Below you'll find mean nearest-neighbour distance and density of 8 crystals of space group I4_1/amd that contain nitrogen, as calculated with PET-OMat-S+D3(BJ) in UPET. Unlike the other columns, the mean atomic mass follows from the formula alone.

```
crystal  mean nearest-neighbour distance (Å)  density (g/cm³)  mean atomic mass (u)
Li3BN2                                  1.67             1.86                   9.9
Li3GaN2                                 1.90             3.00                  19.8
Li3InN2                                 1.93             4.08                  27.3
YAlN2                                   2.04             5.11                  36.0
YGaN2                                   2.06             6.28                  46.7
YScN2                                   2.28             5.23                  40.5
YInN2                                   2.31             7.06                  57.9
BaNa4N2                                 2.43             2.85                  36.8
```

For Li3BN2 the density is 1.86 g/cm³, the lowest in the set, whereas YInN2 reaches 7.06 g/cm³, the highest. Crystals with a higher mean atomic mass mostly have a higher density as well, though not in every case.

Not every crystal follows the trend. For BaNa4N2 the mean atomic mass is 36.8 u, higher than the 27.3 u of Li3InN2, and still its density (2.85 g/cm³) is lower than that of Li3InN2 (4.08 g/cm³). It may look odd that BaNa4N2 is less dense than Li3InN2 when its atoms are heavier. The explanation is the room they take up, 21.434 Å³ per atom against 11.096 Å³, and density is the mass divided by exactly that volume. With only one element changing down its group, YAlN2 5.11 g/cm³, YGaN2 6.28 g/cm³, YInN2 7.06 g/cm³, the density rises each time.